Listed in the table are the density of states near the Fermi level, mean nearest-neighbour distance, density and Fermi velocity of 18 crystals of space group P4/mmm that contain gallium, computed with PBEsol using the VASP code.

| crystal | DOS within 0.2 eV of the Fermi level (states/eV per atom) | mean nearest-neighbour distance (Å) | density (g/cm³) | mean Fermi velocity (×10⁵ m/s) |
|---|---|---|---|---|
| GaSnTe2 | 0.513 | 3.0335 | 6.6 | 5.93 |
| Mn2GaRh | 0.717 | 2.5953 | 8.7 | 2.98 |
| MnGa2Fe | 0.857 | 2.5812 | 8.3 | 2.75 |
| GaInTe2 | 0.433 | 2.9877 | 6.7 | 7.90 |
| ZnGaNi2 | 0.527 | 2.4664 | 9.0 | 5.30 |
| Ga2FeCo | 0.739 | 2.4624 | 9.2 | 2.68 |
| Ga2InCu | 0.416 | 2.8710 | 7.6 | 12.05 |
| Ga2FeAu | 0.487 | 2.5473 | 11.6 | 4.04 |
| Ti2AlGa | 0.793 | 2.7706 | 5.2 | 3.53 |
| MnGa | 0.469 | 2.6019 | 8.1 | 5.17 |
| GaBiN2 | 0.267 | 2.3688 | 9.4 | 7.66 |
| MnGa2Cu | 0.390 | 2.6015 | 8.3 | 5.02 |
| ScNbGa2 | 0.683 | 2.8479 | 6.8 | 2.92 |
| MnGa2Co | 0.445 | 2.4875 | 8.7 | 4.25 |
| TiGaCo2 | 0.731 | 2.5021 | 8.2 | 2.57 |
| Ga2PBr | 0.336 | 2.9429 | 5.3 | 7.52 |
| Ga2PtRh | 0.441 | 2.6291 | 12.9 | 5.56 |
| GaCuTe2 | 0.457 | 2.7705 | 7.4 | 7.76 |

The mean nearest-neighbour distance runs against the density here. In most pairs of crystals, the one with the higher density has the smaller mean nearest-neighbour distance. Ga2PtRh and TiGaCo2 are an example that does not fit. Although the density of Ga2PtRh is higher (12.9 g/cm³, versus 8.2 g/cm³ for TiGaCo2), its mean nearest-neighbour distance is larger (2.6291 Å, versus 2.5021 Å). Comparing GaInTe2 with Ti2AlGa gives another counterexample. The density of GaInTe2, at 6.7 g/cm³, is higher than the 5.2 g/cm³ of Ti2AlGa, whereas its mean nearest-neighbour distance, at 2.9877 Å, is larger than the 2.7706 Å found for Ti2AlGa.